Calculated formation energy and lattice parameter a of crystals of space group I222

We calculated the formation energy and lattice parameter a of 12 crystals of space group I222 with PET-OMat-S, using UPET 0.3.1, and collected the results in the table.

| crystal | formation energy (eV/atom) | a (Å) |
|---|---|---|
| ZnHg5Te6 | -0.120 | 4.67 |
| InTlS2 | -0.337 | 6.85 |
| AlGaIn2Se4 | -0.355 | 6.60 |
| Al2GaInSe4 | -0.475 | 6.26 |
| Li6MnCoN4 | -0.500 | 4.71 |
| BaHg2SnSe4 | -0.693 | 6.93 |
| BaAg2SnSe4 | -0.743 | 7.14 |
| K4MnZnTe4 | -0.839 | 6.98 |
| Li2VSe2 | -0.853 | 5.53 |
| K4CrCuS4 | -0.895 | 6.14 |
| Ba4MgZnAs4 | -0.982 | 6.66 |
| BaTiAg2S4 | -1.081 | 6.55 |

In this table, formation energy and lattice parameter a show no clear relation. Keep in mind that such calculations cannot show whether every one of these crystals can be made, and some are known only on paper.